## Table of electron affinity and minimum direct gap for films with (001) faces

Here are electron affinity and minimum direct gap for 11 films with (001) faces. The calculations used HSE06@PBE and were carried out in GPAW. The input structures had been relaxed with PBEsol.

| crystal | crystal structure | film | electron affinity (eV) | minimum direct gap (eV) |
|---|---|---|---|---|
| InSe(001) | Pnnm | 10.3 Å | 4.66 | 1.254 |
| PbTe(001) | rock salt | 19.3 Å | 3.47 | 1.357 |
| SiGe7(001) | C2/m | 8.0 Å, H-capped | 3.09 | 1.780 |
| KNa2SbS4(001) | I-42m | 7.8 Å | 3.48 | 3.491 |
| GaCl2(001) | Pnna | 4.7 Å | 2.38 | 5.201 |
| Zn3Cd2F10(001) | – | 8 Å, Cd at the surface | 3.28 | 5.415 |
| NaBr(001) | rock salt | 5.9 Å | 1.87 | 5.490 |
| TaAlO4(001) | C2/m | 12.3 Å | 2.30 | 5.961 |
| LiBr(001) | rock salt | 13.5 Å | 1.30 | 6.099 |
| Na2SO4(001) | Fddd | 9.3 Å | 1.78 | 6.570 |
| LiCl(001) | rock salt | 12.8 Å | 0.91 | 7.143 |

The electron affinity ranges from 0.91 eV for LiCl(001) to 4.66 eV for InSe(001). The minimum direct gaps mostly run against the electron affinities. A crystal with a larger electron affinity usually has a smaller minimum direct gap. KNa2SbS4(001) and PbTe(001) run against this tendency. The electron affinity of KNa2SbS4(001) is larger, at 3.48 eV against 3.47 eV. Yet its minimum direct gap is larger, at 3.491 eV against 1.357 eV.